This table holds calculated values for 8 films that contain zirconium. It gives their ionisation energy and minimum direct gap. HSE06@PBE in GPAW was used. Relaxation of the structures was done earlier, with r2SCAN.

| crystal | crystal structure | film | ionisation energy (eV) | minimum direct gap (eV) |
|---|---|---|---|---|
| Cs2ZrI6(111) | Fm-3m | 20.0 Å | 6.187 | 3.122 |
| ZrHfO4(010) | Pmmn | 7.1 Å | 7.065 | 5.518 |
| ZrHfSe4(010) | P2_1/m | 5.9 Å | 5.438 | 1.644 |
| ZrSe2(100) | Pca2_1 | 6.7 Å | 4.704 | 1.885 |
| ZrBN2Cl(100) | I-4m2 | 5.9 Å | 6.827 | 3.547 |
| ZrO2(100) | P4_2/nmc | 3.6 Å | 7.305 | 5.522 |
| ZrGeO4(001) | I4_1/a | 7.9 Å | 8.745 | 5.935 |
| ZrSeO(100) | P4/nmm | 9.1 Å | 5.668 | 2.017 |

The ionisation energy ranges from 4.704 eV for ZrSe2(100) to 8.745 eV for ZrGeO4(001). The ionisation energy and the minimum direct gap tend to rise together. A higher ionisation energy mostly goes with a larger minimum direct gap. The tendency does not hold for ZrHfSe4(010) and ZrSe2(100). The ionisation energy of ZrHfSe4(010) is higher (5.438 eV, against 4.704 eV for ZrSe2(100)). Its minimum direct gap is smaller (1.644 eV, against 1.885 eV). Split the table into the 3 crystals that contain selenium and the rest. The mean ionisation energy is 5.270 eV for the first group and 7.226 eV for the second.